We use PySCF to calculate, with PW91, the band gaps of 9 crystals with the zinc-blende structure. The table collects the results. The structures come from an earlier relaxation with PBEsol. The formula gives the mean atomic mass directly, independent of the calculations.

```
crystal  mean atomic mass (u)  band gap (eV)
GaP                      50.3          1.633
BAs                      42.9          1.255
InP                      72.9          0.600
SiC                      20.0          1.589
BN                       12.4          4.583
AlP                      29.0          1.645
CdS                      72.2          1.126
AlAs                     51.0          1.654
TaN                      97.5          0.000
```

The band gap is largest for BN and smallest for TaN: 4.583 eV against 0.000 eV. Where the band gap is larger, the mean atomic mass tends to be lower. The tendency fails for AlAs against SiC: the band gap of AlAs is larger (1.654 eV versus 1.589 eV), and still its mean atomic mass is higher (51.0 u versus 20.0 u).